## Point defects in crystals that contain tellurium: maximum gap near the Fermi level, substitution energy and maximum atomic spin moment

Below are the maximum gap near the Fermi level, substitution energy and maximum atomic spin moment of 6 point defects in crystals that contain tellurium. All values come from PBEsol calculations run in the unnamed code.

| crystal | crystal structure | defect | max. gap near the Fermi level (eV) | substitution energy (eV) | max. spin moment of an atom (μB) |
|---|---|---|---|---|---|
| Zn4CdTe4Se | Imm2 | Sb-doped, cell of 50 atoms | 0.97 | 2.434 | 0.3 |
| MgTe | wurtzite | Ti-doped, cell of 48 atoms | 1.84 | 1.890 | 1.6 |
| ZnTe | wurtzite | Fe-doped, cell of 36 atoms | 0.44 | 1.724 | 3.1 |
| CsRbIn2Te4 | C2 | As-doped, cell of 32 atoms | 1.14 | 1.652 | 0.3 |
| CdTe | wurtzite | Mn-doped, cell of 36 atoms | 0.63 | 0.930 | 4.3 |
| Fe2TeSO8F2 | C2 | Mg-doped, cell of 28 atoms | 0.52 | -2.878 | 3.7 |

The highest substitution energy in the table belongs to Sb-doped Zn4CdTe4Se, at 2.434 eV, and the lowest to Mg-doped Fe2TeSO8F2, at -2.878 eV. Looking across the table, maximum atomic spin moment tends to fall as substitution energy rises, although the trend is not strict. Against this trend, Ti-doped MgTe has a higher substitution energy than As-doped CsRbIn2Te4 (1.890 eV and 1.652 eV), but its maximum atomic spin moment of 1.6 μB is larger than the 0.3 μB of As-doped CsRbIn2Te4.

All defects considered here are neutral. Their energies refer to atoms exchanged with the pure elements.